For this exercise I calculated the mean nearest-neighbour distance and density of 17 crystals of space group Fmmm with EAM, running LAMMPS 22 Jul 2025, and collected the results in the table below. The mean atomic mass in the table is not a result of the calculations. It follows from the formula alone.

```
crystal    mean nearest-neighbour distance (Å)  density (g/cm³)  mean atomic mass (u)
Fe4Co                                    2.465              8.1                    56
Fe2Co                                    2.459              8.2                    57
Fe2Co3Ni3                                2.508              8.6                    58
Fe2Co3Pd3                                2.621              9.8                    76
TiMo2                                    2.714              8.2                    80
TiMo4                                    2.716              9.0                    86
TiMo6                                    2.719              9.3                    89
Fe2Co3Pt3                                2.583             14.7                   109
Ti3W4                                    2.736             12.6                   126
Ti2W5                                    2.729             14.7                   145
W4Mo3                                    2.738             15.3                   146
Ta3Mo2                                   2.760             14.4                   147
Ta2Mo                                    2.791             14.8                   153
TiW6                                     2.732             17.0                   164
AgW4                                     2.731             17.1                   169
ZrW6                                     2.730             17.2                   171
ReW2                                     2.678             20.6                   185
```

A higher mean atomic mass tends to come with a higher density here, although the pattern is not strict. Not every pair fits. The density of TiMo4 is lower than that of Fe2Co3Pd3 (9.0 g/cm³ against 9.8 g/cm³), although the mean atomic mass of TiMo4 is higher (86 u against 76 u). Although the atoms of TiMo4 are heavier, it is the less dense of the two. Its volume per atom is 15.95 Å³, compared with 12.85 Å³ for Fe2Co3Pd3, and that extra room is the whole reason. I find a steady rise in the density along Fe2Co3Ni3 8.6 g/cm³, Fe2Co3Pd3 9.8 g/cm³, Fe2Co3Pt3 14.7 g/cm³, a series in which just one element moves down a group. I split the table into the 7 crystals that contain tungsten and the remaining ones. Their mean densities are 16.4 g/cm³ and 10.5 g/cm³.